Films with (100) faces, surface energy, density of states near the Fermi level and maximum atomic spin moment

For 7 films with (100) faces I computed the surface energy, density of states near the Fermi level and maximum atomic spin moment using PBEsol as implemented in GPAW. The values are collected below.

| crystal | crystal structure | film | surface energy (J/m²) | DOS within 0.2 eV of the Fermi level (states/eV per atom) | max. spin moment of an atom (μB) |
|---|---|---|---|---|---|
| VO2(100) | P4_2/mnm | 4.5 Å | 0.837 | 0.4 | 1.0 |
| Fe2As(100) | P4/nmm | 5.4 Å | 1.800 | 1.0 | 2.4 |
| Mn2Cu3(100) | C2/m | 3.7 Å | 1.965 | 0.7 | 3.7 |
| CuSnO2(100) | I4mm | 7.7 Å | 0.573 | 0.5 | 0.3 |
| Tl2NiSnTe4(100) | I-42m | 8.4 Å | 0.260 | 0.8 | 0.8 |
| MnGaFeBi(100) | Pmn2_1 | 4.1 Å | 0.998 | 1.0 | 3.3 |
| FeCoB2(100) | Pmn2_1 | 6.0 Å | 3.423 | 0.6 | 1.8 |

Where the surface energy is higher, the maximum atomic spin moment tends to be larger too, with some exceptions. An exception I find is FeCoB2(100), whose surface energy (3.423 J/m²) is higher than that of MnGaFeBi(100) (0.998 J/m²) while its maximum atomic spin moment (1.8 μB) is smaller than that of MnGaFeBi(100) (3.3 μB). Of all entries, FeCoB2(100) comes out with the highest surface energy (3.423 J/m²), while Tl2NiSnTe4(100) has the lowest (0.260 J/m²).